Here we have calculated the effective hole mass, mean nearest-neighbour distance and maximum zone-centre phonon frequency without LO shift for 7 crystals that contain phosphorus, using PBEsol as the method and Quantum ESPRESSO 7.5 as the program, and collected the results in a table.

```json
[
  {"crystal": "B3AsP2", "structure": "Pmm2", "hole mass (mₑ)": 0.27, "mean nearest-neighbour distance (Å)": 1.97, "max. phonon at Γ, no LO shift (cm⁻¹)": 795},
  {"crystal": "Ga2AsP", "structure": "P3m1", "hole mass (mₑ)": 0.15, "mean nearest-neighbour distance (Å)": 2.38, "max. phonon at Γ, no LO shift (cm⁻¹)": 351},
  {"crystal": "B5As2P3", "structure": "R3m", "hole mass (mₑ)": 0.26, "mean nearest-neighbour distance (Å)": 1.97, "max. phonon at Γ, no LO shift (cm⁻¹)": 794},
  {"crystal": "GaInAsP", "structure": "P-4m2", "hole mass (mₑ)": 0.07, "mean nearest-neighbour distance (Å)": 2.47, "max. phonon at Γ, no LO shift (cm⁻¹)": 339},
  {"crystal": "AlGaAsP", "structure": "R3m", "hole mass (mₑ)": 0.22, "mean nearest-neighbour distance (Å)": 2.39, "max. phonon at Γ, no LO shift (cm⁻¹)": 421},
  {"crystal": "LiPN2", "structure": "I-42d", "hole mass (mₑ)": 1.22, "mean nearest-neighbour distance (Å)": 1.75, "max. phonon at Γ, no LO shift (cm⁻¹)": 1037},
  {"crystal": "Al3CuP2Se2", "structure": "P-4m2", "hole mass (mₑ)": 0.50, "mean nearest-neighbour distance (Å)": 2.37, "max. phonon at Γ, no LO shift (cm⁻¹)": 445}
]
```

Of all the crystals listed, LiPN2 has the highest maximum zone-centre phonon frequency without LO shift (1037 cm⁻¹) and GaInAsP the lowest (339 cm⁻¹). In most cases, the crystal with the larger mean nearest-neighbour distance of a pair is also the one whose maximum zone-centre phonon frequency without LO shift is lower, so one property tends to fall as the other rises. Not every pair follows the trend, however. AlGaAsP has a larger mean nearest-neighbour distance than Ga2AsP, with 2.39 Å compared with 2.38 Å, but its maximum zone-centre phonon frequency without LO shift of 421 cm⁻¹ is higher than the 351 cm⁻¹ of Ga2AsP. The mean maximum zone-centre phonon frequency without LO shift is 370 cm⁻¹ for the 3 crystals that contain gallium and 768 cm⁻¹ for the crystals that remain.

It is worth remembering that such calculations say nothing about whether each of these crystals can be produced, and a few of them exist only on paper.